Results for films with (110) faces: band gap, electron affinity and ionisation energy

Using GPAW 26.7.0 with r2SCAN, we calculated the band gap, electron affinity and ionisation energy of 7 films with (110) faces. The table summarizes the values. The crystal structures had been relaxed with PBEsol before these calculations were run.

\begin{tabular}{lrrrrr}
\hline
crystal & crystal structure & film & band gap (eV) & electron affinity (eV) & ionisation energy (eV) \\
\hline
GaN(110) & zinc blende & 7.9 Å & 2.024 & 4.0 & 6.0 \\
TiC(110) & zinc blende & 8.3 Å & 0.269 & 3.3 & 3.5 \\
GeSn(110) & zinc blende & 4.3 Å, H-capped & 1.816 & 3.2 & 5.0 \\
GaCuSe2(110) & I-42d & 3.9 Å & 2.121 & 3.6 & 5.7 \\
YScN2(110) & P4/mmm & 11.7 Å & 0.386 & 2.9 & 3.3 \\
InCuSe2(110) & I-42d & 8.2 Å & 0.908 & 4.3 & 5.2 \\
Si3Ge(110) & Pmn2\_1 & 10.4 Å, H-capped & 1.582 & 3.5 & 5.1 \\
\hline
\end{tabular}

- The ionisation energy and the electron affinity mostly move in the same direction. A crystal with a higher ionisation energy usually also has a larger electron affinity.
- Comparing GaN(110) with InCuSe2(110) shows an exception. The ionisation energy of GaN(110) is higher (6.0 eV against 5.2 eV), while its electron affinity is smaller (4.0 eV against 4.3 eV).
- Of the crystals in the table, InCuSe2(110) has the largest electron affinity, at 4.3 eV, and YScN2(110) has the smallest, at 2.9 eV.